## Shear modulus and transverse speed of sound in crystals that contain antimony, computed values

Below are shear modulus and transverse speed of sound for 11 crystals that contain antimony. All numbers come from PET-MAD-S 1.6 calculations run in UPET.

| crystal | structure | shear modulus (GPa) | transverse speed of sound (km/s) |
|---|---|---|---|
| AlIn2Sb3 | P-3m1 | 24 | 1.94 |
| In4BiSbP2 | Pm | 23 | 2.01 |
| GaIn2Sb3 | P3m1 | 23 | 2.04 |
| Ga2In2Sb2AsP | Cm | 27 | 2.25 |
| Al3GaBiSb3 | Pmm2 | 26 | 2.30 |
| Ga3SbPN | P3m1 | 31 | 2.41 |
| Ga2In2SbAsP2 | P1 | 32 | 2.52 |
| Nb12Bi3Sb | Fm-3 | 79 | 2.78 |
| Nb12BiSb3 | Fm-3 | 82 | 2.96 |
| InBSbP | R3m | 48 | 3.00 |
| Al6SbAs3P2 | P31m | 40 | 3.42 |

Broadly, where the transverse speed of sound is higher, the shear modulus is higher too. Al6SbAs3P2 and Nb12Bi3Sb go against this: Al6SbAs3P2 has the higher transverse speed of sound (3.42 km/s against 2.78 km/s), yet its shear modulus is lower, 40 GPa against 79 GPa. At 3.42 km/s, the transverse speed of sound of Al6SbAs3P2 is the highest in the set, while AlIn2Sb3 sits at the bottom with 1.94 km/s. Splitting the table, the 6 crystals that contain indium give a mean transverse speed of sound of 2.29 km/s, and the remaining ones 2.77 km/s.